## Table of elastic constant C13, lattice parameter c and estimated Vickers hardness for crystals of space group I-42d that contain phosphorus

The table lists elastic constant C13, lattice parameter c and estimated Vickers hardness for 6 crystals of space group I-42d that contain phosphorus, all calculated at the PBEsol level with VASP.

| crystal | C13 (GPa) | c (Å) | estimated Vickers hardness (GPa) |
|---|---|---|---|
| GaAlP2 | 63 | 10.91 | 7.4 |
| Ga2AsP | 55 | 11.08 | 7.3 |
| In2AsP | 48 | 11.95 | 4.4 |
| B2PN | 126 | 8.07 | 34.0 |
| Ga2SbP | 48 | 11.45 | 6.2 |
| Al2AsP | 60 | 11.14 | 6.4 |

Between In2AsP (4.4 GPa) and B2PN (34.0 GPa) lies the whole spread of estimated Vickers hardness in this table. Ranking by lattice parameter c gives precisely the reverse of the ranking by estimated Vickers hardness. The 3 crystals that contain arsenic have a mean estimated Vickers hardness of 6.0 GPa. The others average 15.9 GPa.